The following 9 crystals that contain carbon are listed with their formation energy and volume per atom, as calculated in VASP with PBEsol. Mean atomic mass is fixed by the formula and is not a calculated quantity.

| crystal | mean atomic mass (u) | formation energy (eV/atom) | volume per atom (Å³) |
|---|---|---|---|
| Zr2Ti2CN3 (R-3m) | 41.5 | −1.681 | 10.745 |
| Ti5C2N3 (I4/mmm) | 30.5 | −1.556 | 9.528 |
| Hf4C3N (Cmmm) | 95.5 | −1.321 | 12.000 |
| HfSi4C5 (R3m) | 35.1 | −0.141 | 11.335 |
| Si11C (P3m1) | 26.7 | 0.174 | 18.378 |
| Ge3Sn4C (P-43m) | 88.1 | 0.354 | 24.946 |
| MgSnCS (R3m) | 46.8 | 0.363 | 20.132 |
| Si5Ge2C5 (Pmm2) | 28.8 | 0.405 | 12.176 |
| Si3Pb2C5 (R3m) | 55.9 | 0.677 | 13.218 |

The highest formation energy belongs to Si3Pb2C5, at 0.677 eV/atom. The lowest belongs to Zr2Ti2CN3, at −1.681 eV/atom. As a tendency, formation energy is higher in crystals whose volume per atom is larger. One exception: Ge3Sn4C, with volume per atom 24.946 Å³, has a formation energy of 0.354 eV/atom, while Si3Pb2C5, with volume per atom 13.218 Å³, has 0.677 eV/atom. So Ge3Sn4C has the larger volume per atom but its formation energy is lower. Mean formation energy: −1.519 eV/atom for the 3 crystals that contain nitrogen, 0.305 eV/atom for the rest.